Here are 9 films with (11-20) faces. The columns show electron affinity, surface energy, mean nearest-neighbour distance and minimum direct gap. These are calculated values. The method is r2SCAN, and the program is the unnamed code.

| crystal | crystal structure | film | electron affinity (eV) | surface energy (J/m²) | mean nearest-neighbour distance (Å) | minimum direct gap (eV) |
|---|---|---|---|---|---|---|
| CdSnO3(11-20) | R3c | 5.5 Å | 5.085 | 1.2 | 2.050 | 1.454 |
| InGaZnO4(11-20) | R3m | 6.7 Å | 4.398 | 1.2 | 1.932 | 2.227 |
| ZnCdSe2(11-20) | P3m1 | 12.4 Å | 4.055 | 0.3 | 2.476 | 1.916 |
| AlInSbAs(11-20) | P3m1 | 8.6 Å | 3.808 | 0.5 | 2.537 | 1.499 |
| Zn4HgTe2Se3(11-20) | R3m | 8.3 Å | 3.796 | 0.2 | 2.487 | 1.754 |
| AlP(11-20) | wurtzite | 17.4 Å | 3.709 | 0.9 | 2.346 | 2.202 |
| Ga5As2P3(11-20) | R3m | 4.0 Å | 3.603 | 0.6 | 2.310 | 2.288 |
| KClO3(11-20) | R3m | 17.1 Å | 0.959 | 0.2 | 1.757 | 5.653 |
| Cs4CdAsP(11-20) | R3m | 6.2 Å | 0.943 | 0.2 | 3.058 | 0.714 |

Compare the surface energy with the electron affinity. Crystals with a higher surface energy mostly have a larger electron affinity too. This is a tendency, not a rule. AlP(11-20) and ZnCdSe2(11-20) break this trend. AlP(11-20) has the higher surface energy of the two, 0.9 J/m² against 0.3 J/m². Yet its electron affinity is smaller: 3.709 eV against 4.055 eV. Among these crystals, CdSnO3(11-20) has the largest electron affinity. Cs4CdAsP(11-20) has the smallest one.